## Computed shear modulus and mean nearest-neighbour distance of crystals that contain gallium

We calculated the shear modulus and mean nearest-neighbour distance of 12 crystals that contain gallium. The method was PET-OMat-S, and the program was UPET. The results are in the table. The mean atomic mass was not a result of the calculations. It followed from the formula.

| crystal | structure | shear modulus (GPa) | mean nearest-neighbour distance (Å) | mean atomic mass (u) |
|---|---|---|---|---|
| Sc3AlGa2N6 | Cm | 55.33 | 1.9885 | 32.11 |
| ScGaInN3 | Cm | 59.88 | 2.0322 | 45.25 |
| Ga3InSbN3 | Pmm2 | 53.01 | 2.1346 | 60.97 |
| Y3Sc4GaN8 | Pm | 92.09 | 2.2325 | 39.27 |
| AlGa3Sb2P2 | Fmm2 | 35.51 | 2.4917 | 67.70 |
| Ga3AlAs4 | Pm-3m | 26.66 | 2.6824 | 66.98 |
| AlGa2Sb3 | P3m1 | 29.02 | 2.6914 | 88.62 |
| Al2GaSb3 | P3m1 | 28.86 | 2.6940 | 81.49 |
| AlGa2InSb4 | Cm | 24.15 | 2.7100 | 96.04 |
| La2Ga5In5Co | I-4m2 | 9.66 | 2.7796 | 96.88 |
| AlGaTl4Sb6 | Pm | 15.99 | 2.8016 | 137.07 |
| GaIn4Sb5 | R3m | 17.65 | 2.8189 | 113.78 |

Of all the crystals, Y3Sc4GaN8 reached the highest shear modulus: 92.09 GPa. La2Ga5In5Co had the lowest shear modulus: 9.66 GPa. Mean atomic mass and shear modulus tended to move in opposite directions. A higher mean atomic mass usually came with a lower shear modulus. The tendency failed for AlGa2Sb3 and Ga3AlAs4. AlGa2Sb3 had a higher mean atomic mass (88.62 u against 66.98 u). But its shear modulus of 29.02 GPa was higher than the 26.66 GPa of Ga3AlAs4. The mean shear modulus was 69.10 GPa for the 3 crystals that contain scandium. It was 26.72 GPa for all other crystals.